This table contains minimum direct gap, ionisation energy, mean nearest-neighbour distance and surface energy of 11 films with (100) faces, computed at the PBE level with Quantum ESPRESSO.

<table>
<tr><th>crystal</th><th>crystal structure</th><th>film</th><th>minimum direct gap (eV)</th><th>ionisation energy (eV)</th><th>mean nearest-neighbour distance (Å)</th><th>surface energy (J/m²)</th></tr>
<tr><td>Pb5Te2Se3(100)</td><td>C2/m</td><td>6.5 Å</td><td>0.579</td><td>4.548</td><td>2.92</td><td>0.37</td></tr>
<tr><td>Hg5Te3Se2(100)</td><td>C2</td><td>20.5 Å</td><td>0.157</td><td>5.340</td><td>2.69</td><td>0.20</td></tr>
<tr><td>Cd4PbSe5(100)</td><td>Imm2</td><td>4.4 Å</td><td>2.101</td><td>5.652</td><td>2.63</td><td>0.19</td></tr>
<tr><td>BaGaCuP2(100)</td><td>I-4m2</td><td>7.9 Å</td><td>0.288</td><td>3.635</td><td>2.52</td><td>0.54</td></tr>
<tr><td>Zn5TeSe2S2(100)</td><td>I-4m2</td><td>6.1 Å</td><td>1.463</td><td>5.202</td><td>2.40</td><td>0.34</td></tr>
<tr><td>Bi2SeO2(100)</td><td>I4/mmm</td><td>3.9 Å</td><td>1.500</td><td>4.969</td><td>2.29</td><td>0.30</td></tr>
<tr><td>MgZnF4(100)</td><td>Cmmm</td><td>10.1 Å</td><td>4.331</td><td>8.753</td><td>2.00</td><td>0.48</td></tr>
<tr><td>Al4N3F3(100)</td><td>C2</td><td>4.1 Å</td><td>0.557</td><td>4.421</td><td>1.87</td><td>1.77</td></tr>
<tr><td>SiO2(100)</td><td>P4_12_12</td><td>7.6 Å</td><td>5.624</td><td>7.994</td><td>1.63</td><td>0.50</td></tr>
<tr><td>AlPO4(100)</td><td>I-4</td><td>7.6 Å</td><td>3.677</td><td>8.379</td><td>1.59</td><td>1.10</td></tr>
<tr><td>LiGeBO4(100)</td><td>I-4</td><td>9.1 Å</td><td>3.373</td><td>7.161</td><td>1.58</td><td>1.43</td></tr>
</table>

The ionisation energy is highest for MgZnF4(100) and lowest for BaGaCuP2(100), with values of 8.753 eV and 3.635 eV respectively. Where the minimum direct gap is larger, the ionisation energy is usually higher too. One exception is given by Pb5Te2Se3(100) and Hg5Te3Se2(100), with values of minimum direct gap of 0.579 eV and 0.157 eV and values of ionisation energy of 4.548 eV and 5.340 eV. Here the crystal with the larger minimum direct gap, Pb5Te2Se3(100), has the lower ionisation energy. Averaged over the 4 crystals that contain oxygen, the ionisation energy is 7.126 eV. The remaining crystals average 5.364 eV.